### Maximum atomic spin moment, density of states near the Fermi level, mean nearest-neighbour distance and surface energy for films with (110) faces

We calculated the maximum atomic spin moment, density of states near the Fermi level, mean nearest-neighbour distance and surface energy of 7 films with (110) faces with PBE, using VASP, and the results are listed below.

| crystal | crystal structure | film | max. spin moment of an atom (μB) | DOS within 0.2 eV of the Fermi level (states/eV per atom) | mean nearest-neighbour distance (Å) | surface energy (J/m²) |
|---|---|---|---|---|---|---|
| ZnAl3FeNi3(110) | P4mm | 10.3 Å | 2.038 | 0.66 | 2.463 | 1.681 |
| FeNi2Pt(110) | Pmmm | 4.2 Å | 3.047 | 1.07 | 2.471 | 1.700 |
| CoNiCu(110) | I4mm | 3.5 Å | 1.864 | 1.13 | 2.384 | 1.975 |
| FeCo(110) | CsCl type | 4.0 Å | 2.822 | 0.78 | 2.365 | 2.229 |
| FeNi(110) | P4mm | 5.3 Å | 3.003 | 1.17 | 2.470 | 2.318 |
| Fe(110) | bcc | 10.0 Å | 2.588 | 1.17 | 2.449 | 2.460 |
| Co(110) | fcc | 3.7 Å | 1.867 | 1.54 | 2.323 | 2.470 |

If you compare pairs of crystals, the one with the larger mean nearest-neighbour distance mostly also has the larger maximum atomic spin moment. An example that breaks the pattern: ZnAl3FeNi3(110) (mean nearest-neighbour distance 2.463 Å, maximum atomic spin moment 2.038 μB) and FeCo(110) (mean nearest-neighbour distance 2.365 Å, maximum atomic spin moment 2.822 μB). Although the mean nearest-neighbour distance of ZnAl3FeNi3(110) is larger, its maximum atomic spin moment is smaller.